Computed change in volume per atom, density of states near the Fermi level and distance to the site's neighbours for point defects in crystals that contain zirconium

Calculation setup: PBE, code unnamed. The table gives change in volume per atom, density of states near the Fermi level and distance to the site's neighbours for 9 point defects in crystals that contain zirconium.

```
crystal      crystal structure                      defect  change in volume (%)  DOS within 0.4 eV of the Fermi level (states/eV per atom)  mean distance to neighbours (Å)
Zr3TiN2                   Amm2  Sc-doped, cell of 24 atoms                -0.260                                                        0.6                            2.249
Zr3HfIn6Au6              I-42m                    16.7% Sn                 0.191                                                        0.6                            3.115
ZrHfAl4C5                  R3m  Sn-doped, cell of 33 atoms                 1.989                                                        0.1                            2.153
ZrB2                    P6/mmm   O-doped, cell of 24 atoms                 1.913                                                        0.2                            2.043
YZr2Ti                    P3m1                    16.7% Lu                 1.798                                                        1.3                            3.212
Zr3TiWC5                   R3m                    16.7% Hf                -0.360                                                        0.2                            2.301
ZrHfTiN3                  Imm2   O-doped, cell of 30 atoms                 0.292                                                        0.4                            2.335
ZrTiN2                    R-3m   B-doped, cell of 32 atoms                 1.147                                                        0.4                            2.238
Zr4HfTiN6                   Cm   C-doped, cell of 36 atoms                 0.433                                                        0.3                            2.283
```

Of all entries, YZr2Ti with 16.7% Lu has the highest density of states near the Fermi level, at 1.3 states/eV per atom. Sn-doped ZrHfAl4C5 has the lowest, at 0.1 states/eV per atom. As a rule, distance to the site's neighbours and density of states near the Fermi level go up together here: a larger distance to the site's neighbours mostly comes with a higher density of states near the Fermi level. Zr3TiWC5 with 16.7% Hf goes against this: its distance to the site's neighbours is larger than that of B-doped ZrTiN2 (2.301 Å against 2.238 Å), yet its density of states near the Fermi level is lower (0.2 states/eV per atom against 0.4 states/eV per atom). A further exception is O-doped ZrHfTiN3 against Sc-doped Zr3TiN2. O-doped ZrHfTiN3 has 2.335 Å for distance to the site's neighbours and Sc-doped Zr3TiN2 has 2.249 Å, so O-doped ZrHfTiN3 has the larger distance to the site's neighbours, while the density of states near the Fermi level of O-doped ZrHfTiN3 (0.4 states/eV per atom) is lower than that of Sc-doped Zr3TiN2 (0.6 states/eV per atom).